Calculated values only: distance to the site's neighbours, gap between filled and empty levels and maximum atomic spin moment of 10 manganese-doped crystals, obtained with the unnamed plane-wave code at the r2SCAN level.

| crystal | crystal structure | defect | mean distance to neighbours (Å) | gap between filled and empty levels (eV) | max. spin moment of an atom (μB) |
|---|---|---|---|---|---|
| PbTe | rock salt | Mn-doped, cell of 32 atoms | 3.0592 | 1.0 | 4.67 |
| CoSi | P2_13 | Mn-doped, cell of 32 atoms | 2.5620 | 0.0 | 3.63 |
| MgSe | zinc blende | Mn-doped, cell of 54 atoms | 2.5532 | 2.9 | 4.47 |
| CdSe | wurtzite | Mn-doped, cell of 36 atoms | 2.5532 | 1.0 | 4.46 |
| CuSbS2 | Pnma | Mn-doped, cell of 32 atoms | 2.4007 | 0.0 | 4.20 |
| ZnS | P6_3mc | Mn-doped, cell of 36 atoms | 2.3946 | 2.3 | 4.32 |
| Cu2ZnSnS4 | I-42m | Mn-doped, cell of 32 atoms | 2.3308 | 0.0 | 3.92 |
| NiO | R-3m | Mn-doped, cell of 28 atoms | 2.1361 | 1.6 | 4.23 |
| ZnO | zinc blende | Mn-doped, cell of 54 atoms | 2.0292 | 0.2 | 4.15 |
| Sc4C3 | I-43d | Mn-doped, cell of 28 atoms | 2.0013 | 0.0 | 3.10 |

Sorting by maximum atomic spin moment puts the crystals roughly, but not strictly, in order of rising gap between filled and empty levels. Not every pair fits. Mn-doped PbTe has 4.67 μB for the maximum atomic spin moment and Mn-doped ZnS has 4.32 μB, but the gap between filled and empty levels of Mn-doped PbTe (1.0 eV) is smaller than that of Mn-doped ZnS (2.3 eV). Mn-doped CuSbS2 and Mn-doped NiO have nearly the same maximum atomic spin moment (4.20 μB and 4.23 μB) but clearly different gaps between filled and empty levels: 0.0 eV and 1.6 eV.